# Crystals of space group R3m that contain phosphorus, Debye temperature and formation energy

The table below holds the Debye temperature and formation energy for 16 crystals of space group R3m that contain phosphorus. All values are computed with PET-OMat-S in UPET 0.3.1.

```
crystal	elastic Debye temperature (K)	formation energy (eV/atom)
Ga7As3P4	366.37	-0.37
Al2PN	631.37	-0.70
In5As2P3	266.61	-0.22
In7As6P	242.82	-0.23
Ga4SbAs2P	304.38	-0.26
In4SbAs2P	220.70	-0.17
AlIn4As2P3	286.06	-0.27
Ga5SbAs3P	310.73	-0.28
AlIn2As2P5	263.59	-0.04
Al4As3P	410.33	-0.51
Al4SbAs2P	366.50	-0.39
TiNbPC	618.08	-0.81
GaIn4As3P2	263.89	-0.22
AlIn6As2P5	286.89	-0.26
AlGa4Sb3P2	289.72	-0.18
Ga3In4P7	328.99	-0.28
```

Of all the crystals here, Al2PN has the highest Debye temperature (631.37 K) and In4SbAs2P the lowest Debye temperature (220.70 K). Crystals with a higher Debye temperature mostly have a lower formation energy. Against this tendency, the formation energy of AlGa4Sb3P2 (-0.18 eV/atom) is higher than that of In7As6P (-0.23 eV/atom), although AlGa4Sb3P2 has a higher Debye temperature (289.72 K against 242.82 K).